Table of gap between filled and empty levels and defect formation energy for point defects in crystals that contain sulfur

We ran r2SCAN calculations in GPAW 26.7.0 for 8 point defects in crystals that contain sulfur and report their gap between filled and empty levels and defect formation energy in the following table.

```
crystal     crystal structure                                               defect  gap between filled and empty levels (eV)  defect formation energy (eV)
Sr4Se3S                 Pm-3m                   S-on-Se antisite, cell of 32 atoms                                      2.77                        -0.209
ZnCd3Se2S2               P3m1  S vacancy (next to 1 Cd and 3 Zn), cell of 31 atoms                                      1.40                         3.196
ZrTiSn2S8                C2/m                         Sn vacancy, cell of 23 atoms                                      0.68                         2.770
SnPb4S5                  Immm           Pb vacancy (site 2 of 2), cell of 29 atoms                                      0.64                         1.324
Hf2Sn2TeS7                 Cm            S vacancy (site 3 of 5), cell of 23 atoms                                      0.58                         1.948
MgCdS2                   R-3m                         Mg vacancy, cell of 27 atoms                                      0.00                         5.456
Pb3TeSeS                 P3m1                    Cu interstitial, cell of 25 atoms                                      0.00                         1.297
SnSeS                    Imma                    Sn interstitial, cell of 25 atoms                                      0.00                         0.650
```

In this table, the defect formation energy and the gap between filled and empty levels show no clear relation. Keep in mind that these are neutral defects, and that their energies assume atoms are exchanged with the pure elements.